## Table of elastic constant C11, longitudinal speed of sound and maximum zone-centre phonon frequency without LO shift, crystals that contain oxygen

The table holds calculated elastic constant C11, longitudinal speed of sound and maximum zone-centre phonon frequency without LO shift of 16 crystals that contain oxygen. Method: AM05. Program: SIESTA 5.4.2. Unlike the other values, the mean atomic mass is fixed by the formula.

| crystal | C11 (GPa) | longitudinal speed of sound (km/s) | mean atomic mass (u) | max. phonon at Γ, no LO shift (cm⁻¹) |
|---|---|---|---|---|
| TiSiO4 (I-4m2) | 388.18 | 9.311 | 23 | 803 |
| SrTiO3 (cubic perovskite) | 352.64 | 8.226 | 37 | 529 |
| Ba2ScTaO6 (P4/mmm) | 333.01 | 6.464 | 60 | 752 |
| BaSr2Nb3O9 (P-3m1) | 310.43 | 7.151 | 49 | 681 |
| AlInO3 (R3m) | 284.51 | 7.269 | 38 | 649 |
| Ba2TaAlO6 (Fm-3m) | 278.45 | 6.471 | 58 | 776 |
| Li2TaSbO6 (R-3) | 268.98 | 6.572 | 41 | 822 |
| BaSnO3 (cubic perovskite) | 265.31 | 6.071 | 61 | 611 |
| TiSnO3 (P4mm) | 188.56 | 4.732 | 43 | 768 |
| AgAu3O2 (R-3m) | 125.34 | 2.929 | 122 | 570 |
| SnSiO4 (F-43m) | 113.50 | 7.014 | 35 | 1055 |
| Cu3AgO2 (R-3m) | 110.88 | 3.958 | 55 | 608 |
| Ga2CdO4 (I-4) | 108.86 | 4.430 | 45 | 696 |
| CsLiWO4 (F-43m) | 41.73 | 3.414 | 55 | 990 |
| CsLiMoO4 (F-43m) | 40.22 | 3.796 | 43 | 953 |
| CsLiCrO4 (F-43m) | 38.46 | 3.775 | 37 | 950 |

The longitudinal speed of sound is highest for TiSiO4 (9.311 km/s) and lowest for AgAu3O2 (2.929 km/s). Where the longitudinal speed of sound is higher, the elastic constant C11 is mostly higher too. SnSiO4 does not follow this. Its longitudinal speed of sound is higher than that of Ba2ScTaO6, 7.014 km/s against 6.464 km/s. Yet its elastic constant C11 is lower: 113.50 GPa against 333.01 GPa. Ga2CdO4 and AgAu3O2 form a further exception. Ga2CdO4 has the higher longitudinal speed of sound (4.430 km/s, with 2.929 km/s for AgAu3O2). Its elastic constant C11 is nevertheless lower (108.86 GPa, with 125.34 GPa for AgAu3O2). Some of these crystals exist only on paper. Calculations of this kind cannot tell which ones can be made.